**Minimum optical phonon frequency and maximum zone-centre phonon frequency without LO shift of crystals of three elements**

The table below lists the minimum optical phonon frequency and maximum zone-centre phonon frequency without LO shift of 11 crystals of three elements, calculated with PBE in VASP.

| crystal | structure | min. optical phonon at Γ (cm⁻¹) | max. phonon at Γ, no LO shift (cm⁻¹) |
|---|---|---|---|
| CaPbSe2 | P4/mmm | 48 | 147.26 |
| ZnCd3Se4 | P3m1 | 26 | 208.91 |
| LiCuCl2 | P4/mmm | 14 | 209.91 |
| BiSeCl | Pnma | 18 | 210.32 |
| YNi2Ge2 | I4/mmm | 68 | 253.57 |
| In5As4P | R3m | 31 | 296.10 |
| NaMo3S3 | P6_3/m | -552 | 351.35 |
| ScNbSi2 | Pmn2_1 | 151 | 414.97 |
| Na2NiO2 | Cmc2_1 | 28 | 566.51 |
| ZrNiF6 | Fm-3m | -29 | 640.64 |
| TiAlN2 | R3m | 189 | 648.93 |

Across these crystals, the minimum optical phonon frequency gave no useful indication of the maximum zone-centre phonon frequency without LO shift. The highest maximum zone-centre phonon frequency without LO shift in the table belonged to TiAlN2, at 648.93 cm⁻¹, and the lowest to CaPbSe2, at 147.26 cm⁻¹.

Imaginary phonon frequencies were entered in the table as negative values. Each of these meant that the structure was not stable in the form that was computed.